Point defects in crystals that contain silicon, with calculated distance to the site's neighbours and maximum gap near the Fermi level

This entry recorded the distance to the site's neighbours and maximum gap near the Fermi level of 9 point defects in crystals that contain silicon. All values were calculated at the r2SCAN+D3(BJ)-ATM level with the unnamed plane-wave code.

| crystal | crystal structure | defect | mean distance to neighbours (Å) | max. gap near the Fermi level (eV) |
|---|---|---|---|---|
| SrSiO3 | cubic perovskite | Ba-doped, cell of 40 atoms | 2.6372 | 3.7 |
| In2Si2O7 | C2/m | Br-doped, cell of 44 atoms | 2.2546 | 3.2 |
| SiS2 | P2_1/c | Sn-doped, cell of 36 atoms | 2.3992 | 3.1 |
| Si3N4 | P31c | Te-doped, cell of 28 atoms | 2.0497 | 2.5 |
| Bi2SiO5 | Cmc2_1 | Sb-doped, cell of 32 atoms | 1.9586 | 1.8 |
| MgSiP2 | I-42d | In-doped, cell of 40 atoms | 2.5663 | 1.6 |
| Zn2Si2As3P | C2 | Ga-doped, cell of 48 atoms | 2.3983 | 1.4 |
| SiC | R3m | 14.3% Sb | 2.1536 | 1.0 |
| ZnCu2SiSe4 | I-4 | In-doped, cell of 32 atoms | 2.6942 | 0.8 |

The largest distance to the site's neighbours was calculated for In-doped ZnCu2SiSe4, at 2.6942 Å, and the smallest distance to the site's neighbours for Sb-doped Bi2SiO5, at 1.9586 Å. Between the maximum gap near the Fermi level and the distance to the site's neighbours, the table revealed no consistent tendency.